The following table gives calculated values for 7 point defects in crystals that contain oxygen. The maximum atomic spin moment and maximum gap near the Fermi level were computed with RPBE, and all runs were performed with Quantum ESPRESSO. The geometries were not relaxed in the present calculations. They had been relaxed earlier with PBEsol.

```
crystal  crystal structure                                                               defect  max. spin moment of an atom (μB)  max. gap near the Fermi level (eV)
MgTiO3                C2/m                                            P-doped, cell of 30 atoms                             0.243                                1.52
InCuO2                R-3m                                     O interstitial, cell of 29 atoms                             0.428                                0.31
ZnSiO3                Imm2                                         Zn vacancy, cell of 29 atoms                             0.259                                3.07
TaNbO5                Pmm2                                                                10% N                             0.690                                0.33
MgZnO2                R-3m  N-doped, +2.4% biaxial strain in the (0001) plane, cell of 28 atoms                             0.461                                1.89
Li3PO4               P-43n                                           Pb-doped, cell of 32 atoms                             0.159                                3.18
ZrHf3O8              I-42m                                           Bi-doped, cell of 24 atoms                             0.128                                3.29
```

In general, the larger the maximum atomic spin moment, the smaller the maximum gap near the Fermi level, with some exceptions. The comparison of the Zn vacancy in ZnSiO3 with P-doped MgTiO3 runs against this tendency. Although the maximum atomic spin moment of the Zn vacancy in ZnSiO3 is larger, at 0.259 μB compared with 0.243 μB, its maximum gap near the Fermi level of 3.07 eV is larger than the 1.52 eV of P-doped MgTiO3. Among all entries, the maximum gap near the Fermi level is largest for Bi-doped ZrHf3O8, with 3.29 eV, and smallest for the O interstitial in InCuO2, with 0.31 eV.